The table lists density, mean nearest-neighbour distance and formation energy for 12 crystals of space group I-4m2, calculated with SevenNet-l3i5 in SevenNet. The atomic mass column needs no calculation. Each value derives from the formula.

| crystal | density (g/cm³) | mean atomic mass (u) | mean nearest-neighbour distance (Å) | formation energy (eV/atom) |
|---|---|---|---|---|
| SiO2 | 1.56 | 20.0 | 1.628 | -2.7712 |
| Hf2SiGeO8 | 7.10 | 48.8 | 1.772 | -2.8881 |
| LaNb2AgO7 | 5.39 | 49.5 | 2.063 | -2.4567 |
| ScAgSO | 5.14 | 50.2 | 2.345 | -1.4096 |
| Ag2PdSiO4 | 7.07 | 51.8 | 2.002 | -0.6322 |
| GaCu2IN2 | 6.91 | 58.6 | 2.182 | 0.3271 |
| AlSb | 5.23 | 74.4 | 2.833 | 0.0637 |
| MnCuSb | 7.08 | 80.1 | 2.635 | 0.0638 |
| In3AsP2 | 4.85 | 80.2 | 2.602 | -0.2300 |
| Ge4Sn | 5.26 | 81.8 | 2.545 | 0.0161 |
| Al5In2Sb7 | 4.51 | 86.9 | 2.727 | -0.1525 |
| AgSbTeSe | 6.85 | 109.1 | 2.888 | -0.0624 |

The largest mean nearest-neighbour distance belongs to AgSbTeSe (2.888 Å), the smallest to SiO2 (1.628 Å). Crystals with a larger mean nearest-neighbour distance tend to have a higher mean atomic mass as well. Compare AlSb with Ge4Sn: the mean nearest-neighbour distance of AlSb is larger at 2.833 Å (against 2.545 Å), but its mean atomic mass of 74.4 u is lower than the 81.8 u of Ge4Sn.